Calculations with PBE in CP2K provided the Young's modulus and bulk modulus for the 6 crystals with the zinc-blende structure that contain nitrogen in the following table. No calculation is needed for the mean atomic mass, which is determined by the formula.

| crystal | Young's modulus (GPa) | bulk modulus (GPa) | mean atomic mass (u) |
|---|---|---|---|
| BN | 849 | 366 | 12 |
| AlN | 300 | 190 | 20 |
| GaN | 252 | 169 | 42 |
| ScN | 122 | 139 | 29 |
| InN | 135 | 120 | 64 |
| YN | 89 | 112 | 51 |

- For Young's modulus, the extremes are BN with 849 GPa and YN with 89 GPa.
- There is a tendency for the Young's modulus to be higher where the bulk modulus is higher.
- This does not hold for ScN and InN. The bulk modulus of ScN is higher (139 GPa against 120 GPa), while its Young's modulus is lower (122 GPa against 135 GPa).
- Replacing one element by the next heavier member of its group lowers the Young's modulus each time: BN 849 GPa, AlN 300 GPa, GaN 252 GPa, InN 135 GPa.